For 8 cadmium-doped crystals that contain oxygen, the maximum atomic spin moment, substitution energy and maximum gap near the Fermi level were calculated with PBEsol, using VASP, and are collected in the table.

| crystal | crystal structure | defect | max. spin moment of an atom (μB) | substitution energy (eV) | max. gap near the Fermi level (eV) |
|---|---|---|---|---|---|
| Li2AlGaO4 | C2/m | Cd-doped, cell of 32 atoms | 0.12 | 4.824 | 3.907 |
| LaYO3 | P3m1 | Cd-doped, cell of 30 atoms | 0.09 | 8.161 | 3.665 |
| ScAlGa2O6 | R3 | Cd-doped, cell of 40 atoms | 0.10 | 4.314 | 3.520 |
| AlInO3 | R32 | Cd-doped, cell of 40 atoms | 0.09 | 2.856 | 2.271 |
| ScGa2InO6 | R3 | Cd-doped, cell of 40 atoms | 0.10 | 4.202 | 2.224 |
| In2O3 | Ia-3 | Cd-doped, cell of 40 atoms | 0.09 | 3.040 | 0.824 |
| NaTlO2 | R-3m | Cd-doped, cell of 28 atoms | 0.10 | 0.680 | 0.663 |
| AlFeBi2O6 | R3 | Cd-doped, cell of 40 atoms | 3.69 | 1.342 | 0.507 |

In general, the substitution energy is higher where the maximum gap near the Fermi level is larger. An exception is seen for Cd-doped Li2AlGaO4 and Cd-doped LaYO3: Cd-doped Li2AlGaO4 has the larger maximum gap near the Fermi level of the two (3.907 eV against 3.665 eV), yet its substitution energy is lower (4.824 eV against 8.161 eV). All defects are taken as neutral. Their energies refer to atoms exchanged with the pure elements.